# Point defects in crystals that contain antimony: computed maximum shift of a host atom and defect formation energy

For 12 point defects in crystals that contain antimony, the maximum shift of a host atom and defect formation energy were calculated with MACE-MPA-0 using MACE 0.3.16, and the results are collected in the following table.

| crystal | crystal structure | defect | max. shift of a host atom (Å) | defect formation energy (eV) |
|---|---|---|---|---|
| LiTi2SbS6 | R3 | S interstitial, cell of 31 atoms | 0.963 | 0.698 |
| AlGa4Sb5 | R3m | H interstitial, cell of 31 atoms | 0.461 | 0.878 |
| Al3Sb2As | P-4m2 | Sb vacancy (site 1 of 3), cell of 23 atoms | 0.964 | 2.895 |
| Ru2SbP | Pmn2_1 | P interstitial, cell of 33 atoms | 0.657 | 1.507 |
| EuOs4Sb12 | Im-3 | Sb vacancy, cell of 33 atoms | 0.510 | 2.513 |
| InAlSb2 | P3m1 | Al-on-In antisite (site 1 of 3), cell of 36 atoms | 0.178 | -0.178 |
| Ga2SbP | R3m | Ga vacancy (next to 1 P and 3 Sb), cell of 31 atoms | 0.397 | 1.331 |
| In7Sb2As5 | Immm | Sb vacancy, cell of 27 atoms | 0.183 | 0.131 |
| LiPd2Sb | Heusler | Li-on-Sb antisite, cell of 32 atoms | 0.030 | 0.672 |
| Al2Ga2Sb2AsP | Pm | Sb vacancy (site 2 of 2), cell of 31 atoms | 0.864 | 1.819 |
| GaIn3Sb4 | R3m | In-on-Sb antisite (site 4 of 4), cell of 32 atoms | 0.054 | 0.870 |
| GaAlSb2 | R3m | Sb vacancy (next to 3 Al and 1 Ga), cell of 27 atoms | 0.680 | 2.883 |

A tendency can be seen for the defect formation energy to be higher in crystals whose maximum shift of a host atom is larger. Against this trend, the S interstitial in LiTi2SbS6 has a larger maximum shift of a host atom than the Sb vacancy in EuOs4Sb12 (0.963 Å and 0.510 Å), but a defect formation energy that is lower, 0.698 eV as opposed to 2.513 eV. Further, the defect formation energy of the Al-on-In antisite in InAlSb2 (-0.178 eV) is lower than that of the Li-on-Sb antisite in LiPd2Sb (0.672 eV), even though the Al-on-In antisite in InAlSb2 has the larger maximum shift of a host atom of the two, with 0.178 Å against 0.030 Å. With 2.895 eV, the Sb vacancy in Al3Sb2As shows the highest defect formation energy of the set, whereas the Al-on-In antisite in InAlSb2, at -0.178 eV, shows the lowest defect formation energy.